## Point defects in crystals that contain oxygen: defect formation energy and maximum gap near the Fermi level

For 7 point defects in crystals that contain oxygen, the defect formation energy and maximum gap near the Fermi level were calculated with PBEsol in Quantum ESPRESSO. The results are listed in the table below.

```
crystal,crystal structure,defect,defect formation energy (eV),max. gap near the Fermi level (eV)
Sc4SnO8,C2/m,"O vacancy (next to 2 Sc and 1 Sn), cell of 25 atoms",4.436,2.221
La2SeO2,C2/m,"La vacancy, +1% biaxial strain in the (10-10) plane, cell of 29 atoms",10.440,2.740
MgGa2O4,Imma,"Mg vacancy, cell of 27 atoms",8.957,2.117
SiGeO4,P-42_1m,"H interstitial, cell of 25 atoms",2.705,2.992
ScInO3,R32,"In-on-Sc antisite, cell of 40 atoms",4.839,2.694
ScAlIn2O6,R3,"Li interstitial, cell of 41 atoms",0.068,2.704
Zn2Al3GaO8,Cm,"Al-on-Zn antisite (site 2 of 2), cell of 28 atoms",-1.850,2.584
```

Sorted by defect formation energy, the crystals show no systematic order in maximum gap near the Fermi level. Defect energies are for neutral defects, with atoms exchanged with the pure elements.